For 10 crystals that contain yttrium, we calculated the bulk modulus and band gap with LDA in VASP, and the results are collected below. Unlike the other columns, the mean atomic mass comes straight from the formula rather than from the calculations.

```
crystal             bulk modulus (GPa)  mean atomic mass (u)  band gap (eV)
La3Y (Cu3Au type)                   34                126.41            0.0
CsYTe2 (R-3m)                       33                119.25            1.0
YNi2 (cubic Laves)                 146                 68.76            0.0
Y4SeS3 (Pm-3m)                     106                 66.35            0.0
YIn3N4 (Pm-3m)                     183                 61.17            0.0
Y3InN4 (Pm-3m)                     178                 54.70            0.0
YGa3N4 (Pm-3m)                     196                 44.26            0.0
YScAl2N4 (P2/m)                    226                 30.48            0.5
YAl3N4 (Pm-3m)                     223                 28.23            1.5
YAl3O6 (R3)                        210                 26.58            5.2
```

On the whole, crystals with a higher bulk modulus have a lower mean atomic mass, though the trend is not strict. Comparing YScAl2N4 and YAl3O6 shows an exception. The bulk modulus is higher for YScAl2N4 (226 GPa) than for YAl3O6 (210 GPa). The mean atomic mass, however, is higher for YScAl2N4 (30.48 u) than for YAl3O6 (26.58 u). The bulk modulus decreases step by step along YAl3N4 223 GPa, YGa3N4 196 GPa, YIn3N4 183 GPa, in which one element is replaced by the one below it in the same group. YScAl2N4 has the highest bulk modulus in the table, at 226 GPa, while CsYTe2 has the lowest bulk modulus, at 33 GPa.